We calculated the density of states near the Fermi level and degree of spin polarisation near the Fermi level of 7 crystals that contain platinum with PBE. The calculations were run in GPAW 26.7.0. The results are in the table. The mean atomic mass follows from the formula alone. It is not a result of the calculations.

\begin{tabular}{lrrr}
\hline
crystal & mean atomic mass (u) & DOS within 0.2 eV of the Fermi level (states/eV per atom) & degree of spin polarisation (\%) \\
\hline
Fe4PdPt3 (Cmmm) & 114 & 0.66 & 46 \\
MnFe4Ni3Pt2 (P4mm) & 84 & 0.80 & 47 \\
NiCu3Pt2 (P-3m1) & 107 & 0.81 & 49 \\
CoCu6Pt (P-6m2) & 79 & 0.83 & 61 \\
MnFePt2 (Pmmm) & 125 & 0.83 & 40 \\
Co2PdPt (Pmmm) & 105 & 1.18 & 70 \\
Ni4Pt3 (C2/m) & 117 & 1.54 & 66 \\
\hline
\end{tabular}

- There is a trend in the table. Crystals with a higher degree of spin polarisation near the Fermi level tend to have a higher density of states near the Fermi level.
- An exception is MnFe4Ni3Pt2. Its degree of spin polarisation near the Fermi level is higher than that of MnFePt2, at 47 % against 40 %. Its density of states near the Fermi level is lower, though, at 0.80 states/eV per atom against 0.83 states/eV per atom.
- Of all the crystals, Ni4Pt3 has the highest density of states near the Fermi level (1.54 states/eV per atom). Fe4PdPt3 has the lowest density of states near the Fermi level (0.66 states/eV per atom).